Electron affinity, mean nearest-neighbour distance, ionisation energy and band gap for a set of films that contain barium

For 8 films that contain barium, the electron affinity, mean nearest-neighbour distance, ionisation energy and band gap were calculated with r2SCAN, using the unnamed code. The values are collected below.

| crystal | crystal structure | film | electron affinity (eV) | mean nearest-neighbour distance (Å) | ionisation energy (eV) | band gap (eV) |
|---|---|---|---|---|---|---|
| BaSrBiCl(110) | P4/mmm | 9.9 Å | 2.50 | 3.2792 | 3.26 | 0.75 |
| Ba2HfSe4(100) | I4/mmm | 7.7 Å | 3.23 | 2.7822 | 4.38 | 1.15 |
| BaMg2As2(11-20) | P-3m1 | 11.2 Å | 2.65 | 2.7704 | 4.08 | 1.43 |
| BaSrO2(11-20) | – | 8 Å, Ba at the surface | 0.86 | 2.4039 | 3.02 | 2.16 |
| BaZnF4(010) | Cmc2_1 | 7.3 Å | 2.23 | 2.0958 | 7.63 | 5.40 |
| BaMgF4(010) | Cmc2_1 | 7.3 Å | 1.08 | 2.0779 | 8.74 | 7.66 |
| BaCaCu2O3(100) | – | 13 Å, Ca at the surface | 2.28 | 1.9567 | 4.13 | 1.85 |
| BaNiF6(11-20) | – | 11 Å, F at the surface | 7.13 | 1.8979 | 8.98 | 1.85 |

In most cases a crystal whose electron affinity is larger than another's has a band gap that is smaller. Compare BaNiF6(11-20) and BaSrBiCl(110): the electron affinity is 7.13 eV for BaNiF6(11-20) and 2.50 eV for BaSrBiCl(110), while the band gap is 1.85 eV and 0.75 eV. So here the larger electron affinity goes with the larger band gap. The largest electron affinity in the set belongs to BaNiF6(11-20) at 7.13 eV, the smallest to BaSrO2(11-20) at 0.86 eV.